**Table of formation energy and density of states near the Fermi level for crystals of space group Immm**

This table summarises the formation energy and density of states near the Fermi level of 13 crystals of space group Immm. Each value comes from an r2SCAN calculation run in VASP 6.6.1.

| crystal | formation energy (eV/atom) | DOS within 0.2 eV of the Fermi level (states/eV per atom) |
|---|---|---|
| CoPt2Si6 | -0.4516 | 0.153 |
| Zn3Se2S | -0.5657 | 0.173 |
| Hf3GaN2 | -1.1694 | 0.264 |
| Sr3Al2Si2 | -0.4853 | 0.265 |
| ZrHf4N5 | -1.9908 | 0.279 |
| Ta2NbC3 | -0.7199 | 0.304 |
| ScTi2N3 | -2.0406 | 0.349 |
| CuPd3Sn2 | -0.3511 | 0.376 |
| HfTi4N5 | -1.9668 | 0.404 |
| Ta3NbSiC3 | -0.2449 | 0.414 |
| ZrTi4N5 | -1.9379 | 0.416 |
| TiGe2 | -0.2317 | 0.518 |
| Y2Ni2Ge | -0.6459 | 0.666 |

Sorting by formation energy does not bring the density of states near the Fermi level into any recognisable order. At 0.666 states/eV per atom, the density of states near the Fermi level of Y2Ni2Ge is the highest in the set. At the other end, CoPt2Si6 has a density of states near the Fermi level of 0.153 states/eV per atom.